VASP was used with PBEsol to calculate the linear thermal expansion coefficient at 300 K and shear modulus of 11 crystals of space group Immm. The table gives the results. The column of mean atomic mass is not output of the calculations. It is taken from the formula.

```
crystal   linear thermal expansion at 300 K (×10⁻⁶/K)  shear modulus (GPa)  mean atomic mass (u)
Li9BiSb2                                           33                   26                  42.9
NaO                                                28                   26                  19.5
Ca2CuO3                                            13                   68                  31.9
MgZn3F8                                             8                   39                  31.0
WGe3O8                                              8                  125                  44.1
Al8RuOs3                                            7                  145                  74.0
ZrTi2C3                                             6                  172                  37.2
NiW2B2                                              5                  208                  89.6
TiNb2C3                                             5                  215                  45.0
W3SnO8                                              5                   91                  66.5
Hf3SnO8                                             3                  101                  65.2
```

In most pairs of crystals, the one with the larger linear thermal expansion coefficient at 300 K has the lower shear modulus. Al8RuOs3 and W3SnO8 break the tendency. With 7 ×10⁻⁶/K, the linear thermal expansion coefficient at 300 K of Al8RuOs3 is larger than the 5 ×10⁻⁶/K of W3SnO8. Its shear modulus, 145 GPa, is higher than the 91 GPa of W3SnO8. ZrTi2C3 and Hf3SnO8 form another exception. ZrTi2C3 has the larger linear thermal expansion coefficient at 300 K, 6 ×10⁻⁶/K against 3 ×10⁻⁶/K. Its shear modulus is nonetheless higher, 172 GPa against 101 GPa. Li9BiSb2 has the largest linear thermal expansion coefficient at 300 K in the table, at 33 ×10⁻⁶/K. Hf3SnO8 has the smallest, at 3 ×10⁻⁶/K.